Listed below are the surface energy and minimum direct gap of 13 films that contain barium, as calculated with PBEsol in GPAW 26.7.0.

```
crystal          crystal structure    film  surface energy (J/m²)  minimum direct gap (eV)
BaCaZr2O6(100)                Imm2   8.8 Å                    1.2                     3.56
BaCa2F6(10-10)               P-3m1   7.0 Å                    0.5                     5.98
BaNa2S2(11-20)               P-3m1   6.8 Å                    0.6                     2.14
BaZn2P2(101)                I4/mmm  11.4 Å                    0.7                     0.48
BaSbBr(010)                   Fdd2  10.2 Å                    0.3                     0.45
BaSe(001)                rock salt  13.1 Å                    0.3                     1.76
BaMgC2O6(11-20)               R-3m   5.0 Å                    0.8                     4.06
Ba2LaSbO6(010)                C2/m   6.1 Å                    1.2                     2.01
Ba2CaMoO6(110)               Fm-3m   8.9 Å                    1.0                     1.88
Ba2CaB2O6(100)                C2/m  12.6 Å                    0.9                     3.12
BaCSNCl(010)                P2_1/m   4.6 Å                    0.2                     4.14
BaSrO4(100)                 Pmn2_1   5.1 Å                    0.4                     2.46
BaS(110)                 rock salt  15.7 Å                    0.7                     1.63
```

BaMgC2O6(11-20) and BaCSNCl(010) have nearly the same minimum direct gap (4.06 eV and 4.14 eV) but clearly different surface energy: 0.8 J/m² against 0.2 J/m². Knowing the minimum direct gap of a crystal here says little about its surface energy. For the crystals that contain oxygen, 6 in number, the mean surface energy is 0.9 J/m². The rest come to 0.5 J/m².